Below are 12 crystals that contain titanium. The effective electron mass and minimum direct gap shown for them are AM05 results from SIESTA 5.4.2. The atoms were not relaxed in these runs. That step had been done before, with r2SCAN. One column is different. The mean atomic mass comes from the formula, not from the calculations.

| crystal | structure | electron mass (mₑ) | mean atomic mass (u) | minimum direct gap (eV) |
|---|---|---|---|---|
| SrSc2TiO6 | R32 | 1.085 | 32.14 | 2.4 |
| BaTiO3 | cubic perovskite | 0.559 | 46.64 | 1.9 |
| Ti2Pt2SiGe | R3m | 0.546 | 97.77 | 1.2 |
| Ba2HfTiO6 | Pmm2 | 1.534 | 59.70 | 2.7 |
| TiO2 | fluorite | 0.680 | 26.62 | 1.8 |
| TiSiO4 | P6_3mc | 2.671 | 23.32 | 4.0 |
| SrTiBi2O6 | R32 | 0.845 | 64.94 | 0.8 |
| Ba2TiPbO6 | P4/mmm | 0.281 | 62.57 | 1.1 |
| TiSi2GeO8 | P3m1 | 4.029 | 25.39 | 4.6 |
| Ba2ZrTiO6 | P4/mmm | 0.575 | 50.97 | 2.3 |
| Ba2ZrTiO6 | Pmm2 | 0.686 | 50.97 | 2.7 |
| HfTi2SiC4 | P3m1 | 0.630 | 43.79 | 1.0 |

In the table, TiSi2GeO8 has the largest effective electron mass. That value is 4.029 mₑ. At the other end sits Ba2TiPbO6, with 0.281 mₑ. Put the effective electron mass next to the minimum direct gap. Where the effective electron mass is larger, the minimum direct gap is mostly larger as well. Not every pair follows this. For SrTiBi2O6, the effective electron mass is 0.845 mₑ, above the 0.559 mₑ of BaTiO3. But the minimum direct gap of SrTiBi2O6 is 0.8 eV, which is smaller than the 1.9 eV of BaTiO3. Now split the table. 4 crystals contain silicon. Their mean effective electron mass is 1.969 mₑ. The others average 0.781 mₑ.